## Calculated density, formation energy, volume per atom and density of states near the Fermi level of crystals of two elements

Below are 11 crystals of two elements with their density, formation energy, volume per atom and density of states near the Fermi level, each calculated in CP2K using PBE+D3(BJ).

| crystal | density (g/cm³) | formation energy (eV/atom) | volume per atom (Å³) | DOS within 0.2 eV of the Fermi level (states/eV per atom) |
|---|---|---|---|---|
| Sn2C (I4_1/amd) | 7.5 | 1.06 | 18.380 | 0.3 |
| InAu (R-3m) | 11.8 | −0.11 | 21.965 | 0.4 |
| Ag2Bi (P6/mmm) | 10.7 | 0.16 | 21.903 | 0.4 |
| InSn (NiAs type) | 6.7 | 0.07 | 29.130 | 0.5 |
| BaSi2 (P6/mmm) | 4.4 | −0.33 | 24.226 | 0.5 |
| In3Bi (Fm-3m) | 8.1 | 0.02 | 28.347 | 0.5 |
| GaSb (rock salt) | 6.7 | 0.02 | 23.637 | 0.6 |
| Ba3C (P6_3/mcm) | 3.9 | 0.37 | 45.423 | 0.9 |
| NaSb (rock salt) | 4.1 | 0.22 | 29.046 | 1.0 |
| Ba3Si (P6_3/mcm) | 3.3 | −0.05 | 55.013 | 1.2 |
| Ba3B (P6_3/mcm) | 3.7 | 0.41 | 47.895 | 1.3 |

Crystals with a larger volume per atom tend to have a higher density of states near the Fermi level as well. Exceptions exist, among them InSn and GaSb. The volume per atom of InSn is larger (29.130 Å³ versus 23.637 Å³), while its density of states near the Fermi level is lower (0.5 states/eV per atom versus 0.6 states/eV per atom).